# Crystals that contain sulfur and their computed density of states near the Fermi level and Fermi velocity

I calculated the density of states near the Fermi level and Fermi velocity of 8 crystals that contain sulfur with PBE, using FLEUR, and put the results in the table below. The structures were relaxed beforehand with PBE+D3(BJ), not with the method used for these values. The average atomic mass is fixed by the formula, so it doesn't depend on the calculations.

| crystal | DOS within 0.2 eV of the Fermi level (states/eV per atom) | mean atomic mass (u) | mean Fermi velocity (×10⁵ m/s) |
|---|---|---|---|
| NbS2 (CdI2 type) | 0.5 | 52.3 | 4.87 |
| InAuS2 (P3m1) | 0.2 | 94.0 | 3.67 |
| GaS (NiAs type) | 0.3 | 50.9 | 8.33 |
| SnTeS (R3m) | 0.6 | 92.8 | 6.35 |
| AuBiS2 (P3m1) | 0.3 | 117.5 | 4.94 |
| SnSeS (R3m) | 0.3 | 76.6 | 5.58 |
| TiS2 (CdI2 type) | 0.2 | 37.3 | 3.35 |
| ReSeS (R3m) | 0.7 | 99.1 | 3.51 |

The density of states near the Fermi level tells you little about the Fermi velocity in this table. I don't see a consistent pattern. Of all the entries, GaS comes out with the highest Fermi velocity (8.33 ×10⁵ m/s), while the lowest Fermi velocity belongs to TiS2 (3.35 ×10⁵ m/s).